Computed shear modulus and elastic constant C44, crystals of three elements

Below are shear modulus and elastic constant C44 for 10 crystals of three elements. All values come from MACE-MPA-0 calculations run in MACE.

| crystal | structure | shear modulus (GPa) | C44 (GPa) |
|---|---|---|---|
| ZrTaN2 | P-6 | 92.0 | 91.17 |
| CrMoC2 | P4/mmm | 116.0 | 88.79 |
| Zr5Bi3P | P6_3/mcm | 65.3 | 69.74 |
| Ti3NO3 | R-3m | 49.0 | 47.80 |
| Ni3Cu3Sb2 | P-4m2 | 44.7 | 46.33 |
| Al2CoPt | P3m1 | 50.5 | 44.05 |
| Ti3Si3N8 | P-6 | 42.5 | 42.74 |
| Zn2CdO3 | P6_3mc | 29.6 | 23.08 |
| Mg3Cd5O8 | P3m1 | 25.9 | 20.55 |
| NbMoN | P3m1 | 31.8 | 14.91 |

Most crystals with a higher elastic constant C44 also have a higher shear modulus, with some exceptions. ZrTaN2 and CrMoC2 go against this. ZrTaN2 has the higher elastic constant C44 (91.17 GPa against 88.79 GPa), yet its shear modulus, 92.0 GPa, is lower than that of CrMoC2, 116.0 GPa. The 3 crystals that contain oxygen have a mean shear modulus of 34.8 GPa, the others one of 63.3 GPa.